Using VASP at the PBEsol level, the linear thermal expansion coefficient at 300 K and mean nearest-neighbour distance were computed for 13 crystals of the CsCl type, and the table below reports them.

| crystal | linear thermal expansion at 300 K (×10⁻⁶/K) | mean nearest-neighbour distance (Å) |
|---|---|---|
| LuCd | 12 | 3.1279 |
| AlRu | 8 | 2.5774 |
| AlRh | 9 | 2.5741 |
| MgHg | 25 | 2.9768 |
| TaNb | 7 | 2.8373 |
| MgTl | 29 | 3.1357 |
| CaCd | 20 | 3.2675 |
| GaIr | 10 | 2.6166 |
| VMo | 6 | 2.6306 |
| LuHg | 13 | 3.1117 |
| TiRu | 6 | 2.6361 |
| InNi | 17 | 2.6855 |
| TlHg | 37 | 3.2484 |

Looking at the mean nearest-neighbour distance column, CaCd stands at the top with 3.2675 Å, whereas AlRh, at 2.5741 Å, has the smallest mean nearest-neighbour distance of the table. In general, a larger mean nearest-neighbour distance goes along with a larger linear thermal expansion coefficient at 300 K in these crystals, with some exceptions.

A counterexample appears with TiRu and AlRh: with 2.6361 Å against 2.5741 Å, TiRu has the larger mean nearest-neighbour distance, and still its linear thermal expansion coefficient at 300 K is smaller, at 6 ×10⁻⁶/K compared with 9 ×10⁻⁶/K. The comparison of TaNb with GaIr gives another exception. Although the mean nearest-neighbour distance of TaNb is larger at 2.8373 Å, against 2.6166 Å for GaIr, its linear thermal expansion coefficient at 300 K of 7 ×10⁻⁶/K is smaller than the 10 ×10⁻⁶/K found for GaIr.